The electron affinity and surface energy of films with (010) faces

This step of the workflow collects the electron affinity and surface energy of 11 films with (010) faces, each calculated with PBEsol using VASP.

| crystal | crystal structure | film | electron affinity (eV) | surface energy (J/m²) |
|---|---|---|---|---|
| LaYSc2O6(010) | Cm | 5.2 Å | 1.53 | 1.3 |
| CaLiN(010) | Pnma | 3.6 Å | 2.17 | 0.9 |
| La2S2O(010) | Pnma | 4.1 Å | 2.59 | 0.6 |
| CaMgSi(010) | Pnma | 6.6 Å | 3.67 | 1.1 |
| Ga5Sb4As(010) | Cm | 8.5 Å | 4.01 | 0.6 |
| Al2GaP3(010) | Imm2 | 11.6 Å | 4.39 | 1.0 |
| Ag2Se(010) | Cmcm | 11.6 Å | 4.40 | 0.2 |
| TaGaO4(010) | P2/c | 11.2 Å | 4.41 | 1.4 |
| ZrTiO4(010) | P2/c | 10.2 Å | 4.81 | 0.7 |
| Nb2AsP(010) | Imm2 | 3.4 Å | 4.86 | 2.1 |
| Ga4InP5(010) | Cm | 5.8 Å | 4.99 | 0.9 |

The electron affinity ranges from 1.53 eV for LaYSc2O6(010) to 4.99 eV for Ga4InP5(010). For these crystals, the surface energy does not follow the electron affinity in any clear way. Taken together, the 3 crystals in the table that contain phosphorus have a mean electron affinity of 4.75 eV. For the other crystals, the mean is 3.45 eV. For Al2GaP3(010) the electron affinity is 4.39 eV, and for Ag2Se(010) it is 4.40 eV, which is almost the same. The surface energy, on the other hand, is 1.0 J/m² for Al2GaP3(010) and 0.2 J/m² for Ag2Se(010).